Below are the density of states near the Fermi level and work function of 7 films that contain silicon. Each value comes from a PBEsol calculation carried out in VASP. Before these calculations, the structures were relaxed with LDA, which is not the method used for the values themselves.

| crystal | crystal structure | film | DOS within 0.2 eV of the Fermi level (states/eV per atom) | work function (eV) |
|---|---|---|---|---|
| NiPtSi2(110) | Pmc2_1 | 8.8 Å | 0.4 | 4.815 |
| NiSiAs(110) | half-Heusler | 9.9 Å | 0.5 | 4.784 |
| WMoSi4(100) | C2/m | 7.8 Å | 0.5 | 4.481 |
| VSi2(001) | Fddd | 6.2 Å | 1.1 | 4.255 |
| TaSi2(0001) | P6_222 | 10.9 Å | 0.7 | 4.237 |
| ScCoSi(010) | Pnma | 7.9 Å | 0.9 | 4.203 |
| TiSi(010) | Pnma | 7.2 Å | 0.7 | 4.014 |

On the whole, the work function is smaller where the density of states near the Fermi level is higher, although the rule is not strict. Not every pair fits, however. Compared with TiSi(010), VSi2(001) has the higher density of states near the Fermi level, 1.1 states/eV per atom against 0.7 states/eV per atom, and still its work function of 4.255 eV is larger than the 4.014 eV of TiSi(010).